The table collects LDA (VWN) results from FLEUR for the Fermi velocity and density of states near the Fermi level of 10 crystals with the hcp structure. Before these calculations, the crystal structures are relaxed with r2SCAN.

```
crystal  mean Fermi velocity (×10⁵ m/s)  DOS within 0.2 eV of the Fermi level (states/eV per atom)
Sr                                2.415                                                      1.543
Y                                 2.532                                                      2.021
Zr                                3.101                                                      1.174
Pt                                3.574                                                      1.716
Nb                                4.745                                                      1.411
Cu                                9.965                                                      0.324
Mg                               10.056                                                      0.384
Sb                               10.624                                                      0.695
Tl                               10.868                                                      0.430
In                               13.073                                                      0.463
```

Of all crystals listed, Y shows the highest density of states near the Fermi level, at 2.021 states/eV per atom, while Cu shows the lowest, at 0.324 states/eV per atom. The density of states near the Fermi level mostly decreases as the Fermi velocity increases: a higher Fermi velocity usually comes with a lower density of states near the Fermi level. In departs from this trend: its Fermi velocity is higher than that of Cu (13.073 ×10⁵ m/s against 9.965 ×10⁵ m/s), yet its density of states near the Fermi level is higher (0.463 states/eV per atom against 0.324 states/eV per atom).